## Calculated mean nearest-neighbour distance and surface energy for films with (100) faces that contain copper

For 12 films with (100) faces that contain copper, the mean nearest-neighbour distance and surface energy were calculated with PET-OMAD-S in UPET and collected in the table below.

```
crystal         crystal structure    film  mean nearest-neighbour distance (Å)  surface energy (J/m²)
Cu2AgCl3(100)               I-4m2   3.8 Å                                 2.25                  0.106
SrCu2SiS4(100)              I-42m  15.3 Å                                 2.27                  0.393
KCu3S2(100)                  C2/m  13.2 Å                                 2.33                  0.426
Cu2IN(100)                     C2   7.0 Å                                 1.97                  0.435
CuBiTeO(100)               P4/nmm   6.0 Å                                 2.36                  0.491
CuSnO2(100)                P4/nmm   7.7 Å                                 2.01                  0.495
Cu2AgSn2(100)                C2/m  11.6 Å                                 2.68                  0.810
CuAu3Sn4(100)                C2/m  10.8 Å                                 2.64                  0.951
ZnAl4Cu(100)                 I422   6.1 Å                                 2.50                  1.109
Al2Cu(100)                 I4/mcm   9.1 Å                                 2.48                  1.468
AlCu3(100)                   Pmmn   8.3 Å                                 2.54                  1.504
Hf4CuAu(100)                 C2/m   5.7 Å                                 2.79                  2.495
```

Of the crystals listed, Hf4CuAu(100) had the highest surface energy, 2.495 J/m², and Cu2AgCl3(100) had the lowest surface energy, 0.106 J/m². A larger mean nearest-neighbour distance mostly went together with a higher surface energy. The tendency did not hold for KCu3S2(100) and CuSnO2(100). With a larger mean nearest-neighbour distance (2.33 Å against 2.01 Å), KCu3S2(100) nevertheless had the lower surface energy of the two (0.426 J/m² against 0.495 J/m²). Averaged over the 3 crystals that contain aluminium, the surface energy was 1.360 J/m², and over the rest 0.734 J/m².